Calculations with VASP at the TPSS level supply the minimum direct gap, ionisation energy and electron affinity of the 9 films with (110) faces assembled in the table. The geometries entering these calculations stem from an earlier relaxation with r2SCAN.

| crystal | crystal structure | film | minimum direct gap (eV) | ionisation energy (eV) | electron affinity (eV) |
|---|---|---|---|---|---|
| InSb(110) | zinc blende | 4.7 Å | 1.4 | 4.800 | 3.66 |
| InN(110) | zinc blende | 12.5 Å | 0.4 | 5.055 | 4.71 |
| LiInO2(110) | I4_1/amd | 9.2 Å | 1.8 | 5.381 | 3.62 |
| H4BrN(110) | P-43m | 8.4 Å | 4.0 | 5.555 | 1.57 |
| NaI(110) | rock salt | 11.3 Å | 3.5 | 5.642 | 2.12 |
| ZnSe(110) | zinc blende | 8.0 Å | 2.1 | 5.735 | 3.61 |
| ZnO(110) | zinc blende | 9.7 Å | 1.2 | 5.819 | 4.60 |
| Na2PtH6(110) | Fm-3m | 7.7 Å | 4.2 | 6.399 | 2.32 |
| ZnF2(110) | rutile | 10.2 Å | 3.4 | 8.034 | 4.69 |

The electron affinity spans the range from 1.57 eV for H4BrN(110) to 4.71 eV for InN(110). On the whole, the minimum direct gap and the electron affinity move in opposite directions: where the minimum direct gap is larger, the electron affinity is usually smaller.

One departure from the trend concerns ZnF2(110) and InSb(110). Although the minimum direct gap of ZnF2(110) is larger, at 3.4 eV compared with 1.4 eV, its electron affinity is larger, 4.69 eV against 3.66 eV. The 3 crystals that contain zinc have a mean electron affinity of 4.30 eV, compared with 3.00 eV for the remainder.